# Basal-plane Drude plasma energy and Poisson's ratio computed for crystals that contain rhodium

The table lists the basal-plane Drude plasma energy and Poisson's ratio of 8 crystals that contain rhodium, calculated with PBEsol in GPAW.

\begin{tabular}{lrrr}
\hline
crystal & structure & basal-plane Drude plasma energy (eV) & Poisson's ratio \\
\hline
TiAl2Rh & P3m1 & 3.9 & 0.29 \\
NbCo2Rh & P4/mmm & 4.7 & 0.26 \\
TiAl2Rh & P4/mmm & 5.2 & 0.31 \\
Al2NiRh & P4/mmm & 5.3 & 0.31 \\
AlNiRh & P3m1 & 6.0 & 0.30 \\
AgRh3 & P4/mmm & 6.7 & 0.29 \\
TaRh & P4/mmm & 7.4 & 0.34 \\
RhRu2 & CdI2 type & 9.6 & 0.24 \\
\hline
\end{tabular}

TaRh has the highest Poisson's ratio in the table, 0.34, and RhRu2 has the lowest Poisson's ratio, 0.24. The Poisson's ratio does not follow the basal-plane Drude plasma energy in any clear way here.